For 10 crystals of four elements, the density, volume per atom and formation energy were calculated with PBE+D3(BJ). The calculations were run in GPAW, and the results are collected in the table.

\begin{tabular}{lrrr}
\hline
crystal & density (g/cm³) & volume per atom (Å³) & formation energy (eV/atom) \\
\hline
Li2Mo6P3Cl3 (Pm) & 5.2 & 18.1 & -0.3817 \\
Zr4HfSe5S5 (P3m1) & 5.3 & 22.9 & -1.5184 \\
Sn4TeSe3S4 (P3m1) & 5.5 & 24.5 & -0.4054 \\
TaNbMo2S8 (P-6m2) & 5.6 & 18.0 & -1.0860 \\
Sr2ZrGeO6 (Pmm2) & 5.6 & 12.8 & -2.8236 \\
Ba2GaAuH8 (P4mm) & 5.8 & 13.2 & -0.1398 \\
VW2MoS8 (Pmm2) & 6.2 & 17.1 & -0.9829 \\
W2MoSnS8 (P3m1) & 6.3 & 18.4 & -0.7173 \\
NbWSeS3 (Pmm2) & 6.7 & 18.6 & -0.9814 \\
Hf3TiTe4Se4 (P3m1) & 7.6 & 25.5 & -1.0397 \\
\hline
\end{tabular}

Among the listed crystals, the density is highest for Hf3TiTe4Se4, at 7.6 g/cm³, and lowest for Li2Mo6P3Cl3, at 5.2 g/cm³. Between density and volume per atom, no clear connection can be made out for these crystals. For the densities on this page, the mean atomic mass (in u) is divided by the volume per atom (in Å³), and the result is multiplied by 1.6605 to express it in g/cm³.